For this entry we calculated the work function and density of states near the Fermi level of 15 films that contain nitrogen, using LDA as implemented in VASP 6.6.1. The crystal structures were relaxed beforehand with PBE, not with the method used for these values.

| crystal | crystal structure | film | work function (eV) | DOS within 0.2 eV of the Fermi level (states/eV per atom) |
|---|---|---|---|---|
| ZrTiN2(11-20) | P-6m2 | 4.6 Å | 3.7 | 0.68 |
| RuMoN2(100) | Pnnm | 9.9 Å | 5.2 | 0.66 |
| NbN(11-20) | WC type | 7.4 Å | 4.3 | 0.59 |
| TaNbCN(010) | Cm | 9.0 Å | 4.4 | 0.58 |
| TaNb2N3(10-10) | – | 8 Å, Ta at the surface | 4.2 | 0.49 |
| TiN(110) | rock salt | 10.5 Å | 3.5 | 0.47 |
| TiMoN2(10-10) | P-3m1 | 9.9 Å | 4.5 | 0.45 |
| Ta5W2N7(11-20) | – | 10 Å, W at the surface | 5.0 | 0.41 |
| ZrTi2N3(001) | Immm | 13.9 Å | 3.7 | 0.40 |
| ZrN(10-10) | – | 8 Å, Zr at the surface | 3.6 | 0.39 |
| TiSiN2(11-20) | R-3m | 6.9 Å | 4.4 | 0.39 |
| HfN(10-10) | NiAs type | 8.2 Å | 4.0 | 0.36 |
| HfTi2CN2(010) | Immm | 8.9 Å | 3.4 | 0.32 |
| HfMoN2(11-20) | P-6m2 | 5.5 Å | 3.9 | 0.26 |
| B4AsPN2(11-20) | R3m | 7.4 Å | 4.9 | 0.06 |

No crystal in the table has a density of states near the Fermi level above that of ZrTiN2(11-20) (0.68 states/eV per atom) or below that of B4AsPN2(11-20) (0.06 states/eV per atom). Knowing the density of states near the Fermi level of a crystal here does not tell you much about its work function. Averaged over the 3 crystals that contain hafnium, the density of states near the Fermi level is 0.31 states/eV per atom, compared with 0.46 states/eV per atom for the remaining ones.